The distance to the site's neighbours and change in volume per atom given below for 15 point defects in crystals that contain zinc come from calculations with PBE in the unnamed plane-wave code.

```
crystal	crystal structure	defect	mean distance to neighbours (Å)	change in volume (%)
Zn2TeSe	P-4m2	S-doped, cell of 32 atoms	2.3997	-2.373
MgZnCdTe3	P3m1	B-doped, cell of 24 atoms	2.4298	-2.369
Zn3Ag3Sn2	Pmm2	Al-doped, cell of 32 atoms	2.8891	-2.244
LaZn	CsCl type	Zr-doped, cell of 32 atoms	3.0049	-2.200
Zn2InAgSe4	Cm	Mg-doped, cell of 32 atoms	2.5744	-1.149
MgZnO2	P3m1	Ga-doped, cell of 36 atoms	1.9103	0.828
Mg2ZnAg	Heusler	Cd-doped, cell of 32 atoms	2.9404	0.862
RbZn4As3	P4/mmm	6.25% Ga	2.5993	0.928
ZnCd3Te2Se2	P3m1	Ga-doped, cell of 32 atoms	2.7012	1.082
ZnIn2Se4	I-4	10% Hf, −1% biaxial strain in the (001) plane	2.5491	1.113
Zn2In2CdO6	R3m	Au-doped, cell of 44 atoms	2.2304	1.204
ZnNiSn2	P-3m1	16.7% Ag, −2% biaxial strain in the (0001) plane	2.8104	1.244
ZnSiN2	Pna2_1	Ge-doped, cell of 32 atoms	1.8642	1.324
ZnCr2O4	I4_1/amd	F-doped, cell of 28 atoms	2.1688	1.725
MnZn4Se5	R3m	20% Br	2.7008	1.757
```

Of all the crystals listed, MnZn4Se5 with 20% Br has the largest change in volume per atom (1.757 %) and S-doped Zn2TeSe the smallest (-2.373 %). Sorting the crystals by change in volume per atom gives no clear ordering of the distance to the site's neighbours.

Taken as a group, the 3 crystals that contain tellurium average -1.220 % in change in volume per atom, against 0.449 % for all other entries. A similar change in volume per atom, 1.725 % for F-doped ZnCr2O4 and 1.757 % for MnZn4Se5 with 20% Br, does not mean a similar distance to the site's neighbours here: the values are 2.1688 Å and 2.7008 Å.